For 12 crystals that contain selenium, the band gap, effective electron mass, effective hole mass and volume per atom were computed with r2SCAN+D3(BJ)-ATM using the unnamed code, and the results are given in the table.

| crystal | structure | band gap (eV) | electron mass (mₑ) | hole mass (mₑ) | volume per atom (Å³) |
|---|---|---|---|---|---|
| InSe | P6_3/mmc | 0.88 | 0.120 | 0.2 | 29.87 |
| Ga4Cu2P2Se3S | C2 | 0.68 | 0.123 | 0.3 | 20.48 |
| Ga3InTe2Se2 | P3m1 | 0.60 | 0.131 | 0.3 | 28.83 |
| MgCd3Se4 | P-43m | 1.61 | 0.137 | 0.3 | 27.82 |
| Ga2In2Se3S | P3m1 | 1.13 | 0.146 | 0.3 | 26.47 |
| Ga2Cu2SeS3 | C2 | 1.13 | 0.153 | 0.4 | 19.12 |
| MgZnSe2 | Pmc2_1 | 2.56 | 0.178 | 0.5 | 24.21 |
| Mg3CdSe4 | P-43m | 2.67 | 0.195 | 0.5 | 26.55 |
| MgSe | zinc blende | 3.39 | 0.215 | 0.6 | 25.96 |
| In2SeS | Pmn2_1 | 1.38 | 0.287 | 0.4 | 25.51 |
| NaLuSeS | I4_1md | 2.27 | 0.364 | 0.5 | 22.17 |
| LaLuSe3 | Pnma | 2.19 | 1.087 | 0.4 | 27.13 |

As a rule, though with some exceptions, the effective hole mass is larger for crystals whose band gap is larger. Compared with Ga2Cu2SeS3, MgCd3Se4 has a larger band gap (1.61 eV versus 1.13 eV) but a smaller effective hole mass (0.3 mₑ versus 0.4 mₑ), contrary to the general pattern. Separating the 4 crystals that contain magnesium from the rest gives mean band gap values of 2.56 eV and 1.28 eV respectively. Among these crystals, MgSe shows the largest band gap (3.39 eV), while Ga3InTe2Se2 shows the smallest (0.60 eV).